## Crystals of three elements: density, mean nearest-neighbour distance and formation energy

This table contains calculated values of density, mean nearest-neighbour distance and formation energy for 8 crystals of three elements. The calculations used PBEsol and were carried out in VASP.

```
crystal,density (g/cm³),mean nearest-neighbour distance (Å),formation energy (eV/atom)
ZrTa8Nb (P-1),15.03,2.826,0.051
RbLaSi4 (C222_1),4.02,2.656,-0.207
Ni3Au3Sn2 (R-3m),13.17,2.582,-0.077
ZrNb3C4 (Pmmm),7.62,2.232,-0.719
AgBiO3 (R-3),8.41,2.172,-0.640
ScIn3N4 (Cm),6.10,2.126,-0.455
LiWO3 (R-3c),7.58,1.968,-2.200
WMoO5 (I4mm),4.85,1.869,-1.920
```

The largest value of formation energy is found for ZrTa8Nb, the smallest for LiWO3. The two values are 0.051 eV/atom and -2.200 eV/atom. The data show a tendency for a higher formation energy to go with a larger mean nearest-neighbour distance.

Compare ScIn3N4 (formation energy -0.455 eV/atom, mean nearest-neighbour distance 2.126 Å) with ZrNb3C4 (formation energy -0.719 eV/atom, mean nearest-neighbour distance 2.232 Å). Here the crystal with the higher formation energy has the smaller mean nearest-neighbour distance. The 3 crystals that contain oxygen have a mean formation energy of -1.587 eV/atom. The others have a mean of -0.281 eV/atom.